Elastic constant C13 and mean nearest-neighbour distance of crystals of space group P-6m2 that contain lead

Here you find calculated elastic constant C13 and mean nearest-neighbour distance for 9 crystals of space group P-6m2 that contain lead. The method is PET-OMat-S, and the program is UPET 0.3.1. The mean atomic mass is not a calculated result. It follows from the formula.

| crystal | mean atomic mass (u) | C13 (GPa) | mean nearest-neighbour distance (Å) |
|---|---|---|---|
| Pb3Te2Se | 159.30 | 32 | 3.2192 |
| Zr3Hf2Pb | 139.64 | 50 | 3.1421 |
| LaGePb | 139.58 | 26 | 3.0484 |
| ZnPd4Pb | 116.38 | 74 | 2.6600 |
| CdNi2Pb | 109.25 | 52 | 2.6535 |
| SrPbP | 108.60 | 5 | 3.0699 |
| Cr3Fe3Pb2 | 92.24 | 53 | 2.4724 |
| V3Mn3Pb2 | 91.50 | 68 | 2.5295 |
| ZnNi4Pb | 84.56 | 64 | 2.4495 |

- Compare the mean nearest-neighbour distance and elastic constant C13 columns. Mostly, where the mean nearest-neighbour distance is larger, the elastic constant C13 is lower.
- Not all crystals follow it. ZnPd4Pb has a larger mean nearest-neighbour distance than Cr3Fe3Pb2, 2.6600 Å versus 2.4724 Å. Its elastic constant C13, however, is higher: 74 GPa versus 53 GPa.
- Of all crystals in the table, ZnPd4Pb has the highest elastic constant C13 (74 GPa). SrPbP has the lowest elastic constant C13 (5 GPa).